Density and volume per atom of crystals of space group Imm2

Here are 9 crystals of space group Imm2, with their density and volume per atom as calculated with PBE using GPAW.

| crystal | density (g/cm³) | volume per atom (Å³) |
|---|---|---|
| Ta2NbSi2C5 | 9.197 | 10.310 |
| ScPb2AsO6 | 8.260 | 12.671 |
| Ti3VSi4Ge4 | 5.508 | 15.008 |
| YScAlN3 | 4.793 | 11.714 |
| AlGa4As5 | 4.726 | 23.911 |
| SrZn2Si2 | 4.657 | 19.581 |
| Si3Ge5Sn2 | 4.566 | 24.903 |
| Ga3AsP2 | 4.323 | 22.152 |
| MgCd2SeS2 | 4.154 | 26.129 |

Looking at volume per atom alone, MgCd2SeS2 leads with 26.129 Å³, and Ta2NbSi2C5 trails with 10.310 Å³. As a rule, the density falls as the volume per atom rises in this table. The tendency has exceptions, among them ScPb2AsO6 and YScAlN3. Although the volume per atom of ScPb2AsO6 is larger, at 12.671 Å³ against 11.714 Å³, its density is higher: 8.260 g/cm³ against 4.793 g/cm³. More space per atom would normally mean lower density, but ScPb2AsO6 is denser than YScAlN3 because its atoms are heavier on average, at 63 u against 34 u.